The table below collects the calculated density and mean nearest-neighbour distance of 12 crystals that contain silver, obtained with PBEsol in VASP. Only the mean atomic mass was not calculated, since it follows directly from the formula.

| crystal | structure | density (g/cm³) | mean nearest-neighbour distance (Å) | mean atomic mass (u) |
|---|---|---|---|---|
| CuAg2AsSe4 | I-4 | 5.87 | 2.4278 | 84 |
| NaAgB2S4 | I422 | 3.73 | 2.1164 | 35 |
| AgAsO3 | R3m | 5.61 | 1.8181 | 46 |
| AgPO3 | R-3 | 5.92 | 1.8362 | 37 |
| In4AgAu2Sn3 | Amm2 | 9.61 | 3.0343 | 132 |
| Mg2AgBiO4 | Pmc2_1 | 6.66 | 2.0501 | 54 |
| YAg5 | P6/mmm | 8.87 | 2.8078 | 105 |
| Mg4Ni3Ag | Cmmm | 5.40 | 2.6540 | 48 |
| In3Ag5S4 | Cm | 5.61 | 2.4425 | 84 |
| CdAg2SnS4 | Pmn2_1 | 5.02 | 2.4497 | 72 |
| KAgBr2 | Pmmm | 4.49 | 2.9139 | 77 |
| GaAgSe2 | Pmn2_1 | 5.65 | 2.4182 | 84 |

A larger mean nearest-neighbour distance is, for the most part, accompanied by a higher mean atomic mass. An exception appears with Mg4Ni3Ag and GaAgSe2. Although Mg4Ni3Ag has the larger mean nearest-neighbour distance (2.6540 Å against 2.4182 Å), its mean atomic mass of 48 u is lower than the 84 u of GaAgSe2. With 3.0343 Å, In4AgAu2Sn3 has the largest mean nearest-neighbour distance in the table, and AgAsO3 has the smallest, at 1.8181 Å.